Computed gap between filled and empty levels and maximum atomic spin moment of point defects in crystals that contain phosphorus

I computed gap between filled and empty levels and maximum atomic spin moment for 6 point defects in crystals that contain phosphorus with r2SCAN, using VASP. The results are in the table. The geometries come from an earlier PBE relaxation.

| crystal | crystal structure | defect | gap between filled and empty levels (eV) | max. spin moment of an atom (μB) |
|---|---|---|---|---|
| InPS4 | I-4 | In vacancy, cell of 29 atoms | 0.42 | 0.255 |
| Al4AsP3 | P-4m2 | As vacancy, +1.5% biaxial strain in the (001) plane, cell of 31 atoms | 0.00 | 0.058 |
| Al2AsP | P3m1 | As vacancy, cell of 35 atoms | 0.00 | 0.061 |
| GaAlP2 | R3m | Ga vacancy, cell of 27 atoms | 0.20 | 0.277 |
| Mg3P2 | Ia-3 | P vacancy (site 2 of 2), cell of 39 atoms | 0.00 | 0.030 |
| Li3PO4 | Pmn2_1 | Mg-doped, cell of 32 atoms | 0.40 | 0.098 |

Averaged over the 3 crystals that contain aluminium, the gap between filled and empty levels is 0.07 eV. For the others it is 0.27 eV. Crystals with a larger gap between filled and empty levels mostly have a larger maximum atomic spin moment too. One exception: the In vacancy in InPS4 has a larger gap between filled and empty levels than the Ga vacancy in GaAlP2, 0.42 eV against 0.20 eV, but its maximum atomic spin moment is smaller, 0.255 μB against 0.277 μB.